Films that contain rhodium: surface energy and work function

Listed below are 11 films that contain rhodium together with their surface energy and work function. All values were obtained from PBEsol calculations performed in VASP.

```
crystal        crystal structure    film  surface energy (J/m²)  work function (eV)
Al2NiRh(110)              P4/mmm   8.3 Å                   1.84               4.847
InRh(110)              CsCl type  13.5 Å                   1.23               4.743
RhRu(11-20)              WC type   5.4 Å                   3.37               4.695
Rh2Sn(010)                  Pnma   6.3 Å                   1.81               4.682
Co2Rh(001)                  Immm  11.5 Å                   2.59               4.529
TiMnRhGe(110)              F-43m   6.3 Å                   2.12               4.514
BaRh2AsP(100)               I4mm   4.0 Å                   1.15               4.458
TiRh2W(110)               P4/mmm   3.9 Å                   2.58               4.401
Al2CuRh(010)                C2/m   5.7 Å                   1.80               4.320
LiRh(11-20)              WC type   5.3 Å                   1.89               3.777
NaRhO2(11-20)               R-3m   9.4 Å                   1.91               3.653
```

In this table, the work function and the surface energy show no clear relation. Although their work function is almost equal, 4.695 eV for RhRu(11-20) and 4.682 eV for Rh2Sn(010), the surface energy differs markedly: 3.37 J/m² against 1.81 J/m². Values of the work function lie between 3.653 eV, for NaRhO2(11-20), and 4.847 eV, for Al2NiRh(110).